The table lists density and volume per atom for 14 crystals of space group Imm2, calculated with WC in SIESTA. The mean atomic mass is not a calculated result. It follows from the formula.

| crystal | mean atomic mass (u) | density (g/cm³) | volume per atom (Å³) |
|---|---|---|---|
| In3SbAsP | 95.35 | 5.319 | 29.77 |
| GeSb2Te2Se2 | 104.18 | 5.897 | 29.34 |
| In5As3P2 | 86.08 | 5.187 | 27.56 |
| Al5Sb4P | 65.29 | 3.943 | 27.50 |
| InAgBi | 143.89 | 9.806 | 24.37 |
| In3As2N | 84.72 | 5.948 | 23.65 |
| Si2Ge2SnC | 55.36 | 4.731 | 19.43 |
| Ga3As2N | 62.17 | 5.533 | 18.66 |
| Ag3Sn | 110.58 | 9.962 | 18.43 |
| Al3As2N | 40.80 | 3.756 | 18.04 |
| MgZr3Si4 | 51.29 | 4.844 | 17.58 |
| NiSi2P3 | 34.63 | 3.330 | 17.27 |
| Al3Co | 34.97 | 4.252 | 13.66 |
| HfTi2SnO8 | 43.41 | 6.299 | 11.44 |

Crystals with a higher mean atomic mass mostly have a larger volume per atom as well. Compare Ag3Sn and Al5Sb4P: mean atomic mass 110.58 u against 65.29 u, volume per atom 18.43 Å³ against 27.50 Å³. Here the higher mean atomic mass comes with a volume per atom that is smaller. The largest volume per atom belongs to In3SbAsP, at 29.77 Å³. The smallest belongs to HfTi2SnO8, at 11.44 Å³. With only one element changing down its group, the volume per atom grows at each step (Al3As2N 18.04 Å³, Ga3As2N 18.66 Å³, In3As2N 23.65 Å³).